The table below lists the Drude plasma energy, density and lattice parameter a of 19 crystals of space group P4mm that contain platinum, all calculated at the PBE level with VASP.

```
crystal     Drude plasma energy (eV)  density (g/cm³)   a (Å)
PtRhIr2                         7.49           19.323  2.7431
TaCoPtRu                        4.08           15.271  3.2254
TiPtRuW                         4.14           14.032  3.2349
AlAgPtIr                        5.58           14.009  2.8672
Ni2PdPt                         5.88           13.086  2.7139
CoNiPdPt                        6.13           13.032  2.6948
CoNi2Pt                         6.08           12.585  2.6351
CoNiCuPt                        5.59           12.514  2.6570
Fe2PdPt                         5.86           12.349  2.7220
FeNi2Pt                         5.98           12.247  2.6491
MnCoNiPt                        4.57           12.144  2.9118
Mn2PdPt                         4.59           11.980  2.8398
TiCoCuPt                        3.05           11.271  3.1141
AlCoNiPt                        4.38           11.178  2.7972
AlNiAgPt                        5.19           11.161  2.9705
AlCoCuPt                        4.43           11.043  2.9029
Al2Ni2PtRu                      4.00            9.977  2.8436
Al2Ni2CuPt                      5.22            9.366  2.9504
Al3NiPtRu                       5.17            8.965  3.0583
```

A larger lattice parameter a tends to go with a lower Drude plasma energy in this table. Compare Al2Ni2CuPt with AlCoNiPt: the lattice parameter a is larger for Al2Ni2CuPt (2.9504 Å, against 2.7972 Å), whereas the Drude plasma energy is higher (5.22 eV, against 4.38 eV).

The tendency is also broken by Al3NiPtRu and Al2Ni2PtRu. Of the two, Al3NiPtRu has the larger lattice parameter a, 3.0583 Å as against 2.8436 Å, while its Drude plasma energy (5.17 eV) is nonetheless higher than that of Al2Ni2PtRu (4.00 eV). Averaged over the 4 crystals that contain ruthenium, the Drude plasma energy is 4.35 eV, compared with 5.33 eV for the others. The Drude plasma energy is highest for PtRhIr2, with 7.49 eV, and lowest for TiCoCuPt, with 3.05 eV. It is usual for PBE to give slightly too large a volume, and therefore slightly too low a density.